### The effective hole mass and band gap of crystals of space group P4/mmm

Here are the effective hole mass and band gap I calculated for 11 crystals of space group P4/mmm, using AM05 as implemented in VASP 6.6.1.

```json
[
  {"crystal": "LaScAl2O6", "hole mass (mₑ)": 0.763, "band gap (eV)": 1.98},
  {"crystal": "Ba2ZrTiO6", "hole mass (mₑ)": 1.298, "band gap (eV)": 2.26},
  {"crystal": "SrZrAl2O6", "hole mass (mₑ)": 0.783, "band gap (eV)": 1.73},
  {"crystal": "BaZrAl2O6", "hole mass (mₑ)": 1.890, "band gap (eV)": 1.72},
  {"crystal": "YScAl2N4", "hole mass (mₑ)": 0.268, "band gap (eV)": 0.36},
  {"crystal": "HfSnSO2", "hole mass (mₑ)": 0.118, "band gap (eV)": 0.66},
  {"crystal": "Ba2TiPbO6", "hole mass (mₑ)": 1.252, "band gap (eV)": 0.78},
  {"crystal": "SrMgSe2", "hole mass (mₑ)": 0.306, "band gap (eV)": 0.91},
  {"crystal": "ScAl2GaN4", "hole mass (mₑ)": 0.298, "band gap (eV)": 0.67},
  {"crystal": "Sr2TiPbO6", "hole mass (mₑ)": 0.539, "band gap (eV)": 0.47},
  {"crystal": "HfPbSO2", "hole mass (mₑ)": 0.276, "band gap (eV)": 1.37}
]
```

- The band gap and the effective hole mass broadly go together here, so that a larger band gap usually comes with a larger effective hole mass.
- An example that does not follow the pattern is HfPbSO2, whose band gap of 1.37 eV exceeds the 0.47 eV of Sr2TiPbO6, while the effective hole mass of HfPbSO2 (0.276 mₑ) is smaller than that of Sr2TiPbO6 (0.539 mₑ).
- LaScAl2O6 is likewise out of line when set next to BaZrAl2O6. It has the larger band gap of the two (1.98 eV, against 1.72 eV for BaZrAl2O6), while its effective hole mass of 0.763 mₑ is smaller than the 1.890 mₑ found for BaZrAl2O6.
- Averaged over the 3 crystals that contain zirconium, the band gap is 1.90 eV, compared with 0.90 eV for the rest.